**Band gaps of crystals of space group I-4m2**

For 14 crystals of space group I-4m2, the band gaps were calculated with r2SCAN+rVV10 using VASP 6.6.1, and the results are collected below. The crystal structures were relaxed with PBEsol before these calculations. Unlike the other columns, the mean atomic mass is not computed but simply read off from the formula.

```json
[
  {"crystal": "SrZnCuGe2", "band gap (eV)": 0.000, "mean atomic mass (u)": 72},
  {"crystal": "GeBiSbTe4", "band gap (eV)": 0.000, "mean atomic mass (u)": 131},
  {"crystal": "HfWO4", "band gap (eV)": 0.000, "mean atomic mass (u)": 71},
  {"crystal": "Ga2InBi2P", "band gap (eV)": 0.000, "mean atomic mass (u)": 117},
  {"crystal": "In5SbAs2P2", "band gap (eV)": 0.212, "mean atomic mass (u)": 91},
  {"crystal": "Ga3Sb2As", "band gap (eV)": 0.320, "mean atomic mass (u)": 88},
  {"crystal": "Ga5SbAs2P2", "band gap (eV)": 0.858, "mean atomic mass (u)": 68},
  {"crystal": "Al5SbAs2P2", "band gap (eV)": 1.185, "mean atomic mass (u)": 47},
  {"crystal": "LaNb2AgO7", "band gap (eV)": 1.221, "mean atomic mass (u)": 50},
  {"crystal": "La2TeSO", "band gap (eV)": 1.991, "mean atomic mass (u)": 91},
  {"crystal": "NbInO4", "band gap (eV)": 2.422, "mean atomic mass (u)": 45},
  {"crystal": "ScTaO4", "band gap (eV)": 3.203, "mean atomic mass (u)": 48},
  {"crystal": "ZrHfC2O8", "band gap (eV)": 4.842, "mean atomic mass (u)": 35},
  {"crystal": "ZrHfGe2O8", "band gap (eV)": 4.968, "mean atomic mass (u)": 45}
]
```

In the series Al5SbAs2P2 1.185 eV, Ga5SbAs2P2 0.858 eV, In5SbAs2P2 0.212 eV, only one element changes, moving down its group, and the band gap goes down at every step. The mean atomic mass mostly falls as the band gap rises.

La2TeSO and HfWO4 go against this: La2TeSO has a band gap of 1.991 eV and HfWO4 one of 0.000 eV, but the mean atomic mass is 91 u for La2TeSO and 71 u for HfWO4, so that of La2TeSO is higher. The 7 crystals that contain oxygen have a mean band gap of 2.664 eV, the others one of 0.368 eV.